For each of 8 crystals with the rock-salt structure, the mean nearest-neighbour distance, elastic constant C12, elastic constant C11 and shear modulus were calculated with SevenNet-0 using SevenNet and are given in the table below.

| crystal | mean nearest-neighbour distance (Å) | C12 (GPa) | C11 (GPa) | shear modulus (GPa) |
|---|---|---|---|---|
| TiC | 2.1676 | 130.4 | 553.8 | 160.2 |
| CoS | 2.3390 | 72.9 | 277.8 | 39.2 |
| GeSe | 2.8506 | 3.9 | 180.9 | 39.3 |
| SmS | 2.8343 | 35.4 | 175.2 | 25.9 |
| MgSe | 2.7564 | 48.8 | 104.9 | 32.3 |
| CaSe | 2.9819 | 24.4 | 86.0 | 24.4 |
| LiCl | 2.5684 | 29.7 | 66.4 | 22.3 |
| RbF | 2.8634 | 15.8 | 44.2 | 12.6 |

The mean nearest-neighbour distance ranges from 2.1676 Å for TiC to 2.9819 Å for CaSe. Most crystals with a larger mean nearest-neighbour distance show a lower elastic constant C12. CaSe departs from the tendency relative to GeSe: a larger mean nearest-neighbour distance (2.9819 Å against 2.8506 Å) with a higher elastic constant C12 (24.4 GPa against 3.9 GPa).